## Density and volume per atom of crystals of two elements

PBE calculations in VASP 6.6.1 gave the density and volume per atom listed here for 8 crystals of two elements. The column of mean atomic mass is taken from the formula alone.

```
crystal             mean atomic mass (u)  density (g/cm³)  volume per atom (Å³)
NiGe (P4/mmm)                       65.7             8.26                 13.20
Si4Ge (R-3m)                        37.0             2.92                 21.07
Al3C (P6_322)                       23.2             2.86                 13.48
GdN (rock salt)                     85.6             9.19                 15.47
In3As (P-6m2)                      104.8             6.89                 25.27
SiAs3 (Cu3Au type)                  63.2             5.66                 18.55
MoSi4 (Pm-3m)                       41.7             3.23                 21.41
AsSe2 (I4/mmm)                      77.6             6.18                 20.84
```

In this table, volume per atom and mean atomic mass show no clear relation. The 3 crystals that contain arsenic have a mean volume per atom of 21.55 Å³, the others one of 16.93 Å³.